**Calculated minimum direct gaps for crystals that contain lead**

We ran r2SCAN calculations in GPAW 26.7.0 for 10 crystals that contain lead, and the table shows the resulting minimum direct gaps. The mean atomic mass column needs no calculation of its own, since the formula fixes it.

| crystal | structure | mean atomic mass (u) | minimum direct gap (eV) |
|---|---|---|---|
| Sn2Pb3Se4S | Cm | 120.7 | 0.240 |
| CdPb3S4 | Pmmm | 107.8 | 0.451 |
| HfTiPb2O6 | I4mm | 73.7 | 3.034 |
| MgPb2Se3 | P-3m1 | 112.6 | 0.946 |
| Pb2SeS | P-4m2 | 131.4 | 1.091 |
| ZrHfPb2O6 | Fm-3m | 78.0 | 2.869 |
| CaSn2PbO6 | Pmm2 | 58.1 | 3.091 |
| NbPb2BiO6 | I4/m | 81.2 | 1.952 |
| Zr2Pb4Sb2O13 | Imm2 | 69.7 | 2.558 |
| Mg2PbTe2Se | Imm2 | 98.3 | 1.926 |

At the upper end of the minimum direct gap range is CaSn2PbO6, with 3.091 eV. At the lower end is Sn2Pb3Se4S, with 0.240 eV. Looking at minimum direct gap and mean atomic mass side by side, most crystals with a larger minimum direct gap show a lower mean atomic mass.

An example that goes the other way: the minimum direct gap of Pb2SeS (1.091 eV) is larger than that of CdPb3S4 (0.451 eV), and still Pb2SeS has a higher mean atomic mass, 131.4 u compared with 107.8 u. Of the crystals in the table, 5 contain oxygen. Their mean minimum direct gap is 2.701 eV, while the rest average 0.931 eV.